**Overview of density of states near the Fermi level and Fermi velocity in crystals of three elements**

This table collects calculated density of states near the Fermi level and Fermi velocity for 13 crystals of three elements, obtained with PBEsol in GPAW. The crystal structures were relaxed beforehand with a different method, rev-vdW-DF2. Values of mean atomic mass follow from each formula and are not outputs of the calculations.

```json
[
  {"crystal": "Mn2BiBr (R3m)", "DOS within 0.2 eV of the Fermi level (states/eV per atom)": 0.7, "mean Fermi velocity (×10⁵ m/s)": 2.64, "mean atomic mass (u)": 100},
  {"crystal": "Mn2SbBr (R3m)", "DOS within 0.2 eV of the Fermi level (states/eV per atom)": 0.5, "mean Fermi velocity (×10⁵ m/s)": 2.54, "mean atomic mass (u)": 78},
  {"crystal": "MnFeSe2 (P-4m2)", "DOS within 0.2 eV of the Fermi level (states/eV per atom)": 0.8, "mean Fermi velocity (×10⁵ m/s)": 2.62, "mean atomic mass (u)": 67},
  {"crystal": "Mn2AsBr (R3m)", "DOS within 0.2 eV of the Fermi level (states/eV per atom)": 0.5, "mean Fermi velocity (×10⁵ m/s)": 2.62, "mean atomic mass (u)": 66},
  {"crystal": "SiPbN2 (P-6m2)", "DOS within 0.2 eV of the Fermi level (states/eV per atom)": 0.6, "mean Fermi velocity (×10⁵ m/s)": 4.45, "mean atomic mass (u)": 66},
  {"crystal": "TaSiC2 (Pmm2)", "DOS within 0.2 eV of the Fermi level (states/eV per atom)": 0.4, "mean Fermi velocity (×10⁵ m/s)": 3.67, "mean atomic mass (u)": 58},
  {"crystal": "Fe2AsCl (P4mm)", "DOS within 0.2 eV of the Fermi level (states/eV per atom)": 0.5, "mean Fermi velocity (×10⁵ m/s)": 3.16, "mean atomic mass (u)": 56},
  {"crystal": "CrSeS (P3m1)", "DOS within 0.2 eV of the Fermi level (states/eV per atom)": 0.6, "mean Fermi velocity (×10⁵ m/s)": 3.33, "mean atomic mass (u)": 54},
  {"crystal": "BaSiN2 (P-6m2)", "DOS within 0.2 eV of the Fermi level (states/eV per atom)": 0.4, "mean Fermi velocity (×10⁵ m/s)": 5.72, "mean atomic mass (u)": 48},
  {"crystal": "MnZnO2 (P4mm)", "DOS within 0.2 eV of the Fermi level (states/eV per atom)": 0.2, "mean Fermi velocity (×10⁵ m/s)": 4.88, "mean atomic mass (u)": 38},
  {"crystal": "SrSiN2 (P-6m2)", "DOS within 0.2 eV of the Fermi level (states/eV per atom)": 0.5, "mean Fermi velocity (×10⁵ m/s)": 4.84, "mean atomic mass (u)": 36},
  {"crystal": "SiGeN2 (P-6m2)", "DOS within 0.2 eV of the Fermi level (states/eV per atom)": 0.5, "mean Fermi velocity (×10⁵ m/s)": 5.14, "mean atomic mass (u)": 32},
  {"crystal": "CaSiN2 (P-6m2)", "DOS within 0.2 eV of the Fermi level (states/eV per atom)": 0.8, "mean Fermi velocity (×10⁵ m/s)": 3.08, "mean atomic mass (u)": 24}
]
```

Of all entries, BaSiN2 has the highest Fermi velocity, 5.72 ×10⁵ m/s, and Mn2SbBr the lowest, 2.54 ×10⁵ m/s. As a tendency, mean atomic mass and Fermi velocity move in opposite directions across these crystals. Compare SiPbN2 and CaSiN2: the mean atomic mass is 66 u for SiPbN2 and 24 u for CaSiN2, yet the Fermi velocity of SiPbN2, 4.45 ×10⁵ m/s, is higher than that of CaSiN2, 3.08 ×10⁵ m/s.